Table of mean nearest-neighbour distance, formation energy and minimum optical phonon frequency for crystals that contain lead

This table contains 12 crystals that contain lead. Their mean nearest-neighbour distance, formation energy and minimum optical phonon frequency were computed with PET-MAD-S 1.6 in UPET 0.3.1.

```
crystal	structure	mean nearest-neighbour distance (Å)	formation energy (eV/atom)	min. optical phonon at Γ (cm⁻¹)
CaPb2P2	P-3m1	2.81	-0.621	41.59
Be2Ge2Pb	P4/nmm	2.53	0.310	-47.18
YPt2PbP	P4/nmm	2.66	-0.675	-51.14
AuHgPbAs2	Cm	2.71	0.021	13.03
Al2Pb	CdI2 type	2.91	0.307	18.73
Ca2Si3Pb3	P-4m2	3.15	0.013	-143.21
Si5GePb2	Cm	2.47	0.272	51.57
Pb7Se5S2	C2/m	3.03	-0.688	30.38
LiPbF3	cubic perovskite	2.10	-2.811	-77.86
ScPb2BiS6	Fm-3m	2.70	-0.463	-167.45
ScPb2SbS6	Fm-3m	2.65	-0.579	-173.47
MgSn2Pb2Te5	P4mm	3.09	-0.271	-41.66
```

- The largest mean nearest-neighbour distance in the table is found for Ca2Si3Pb3 (3.15 Å), the smallest for LiPbF3 (2.10 Å).
- In the present data, the mean nearest-neighbour distance and the minimum optical phonon frequency are not related in any evident way.
- YPt2PbP and ScPb2SbS6 have nearly the same mean nearest-neighbour distance (2.66 Å and 2.65 Å), but clearly different values of minimum optical phonon frequency (-51.14 cm⁻¹ and -173.47 cm⁻¹).

Imaginary phonon frequencies are listed in the table as negative values. Their presence shows that the structure is not stable in the given form.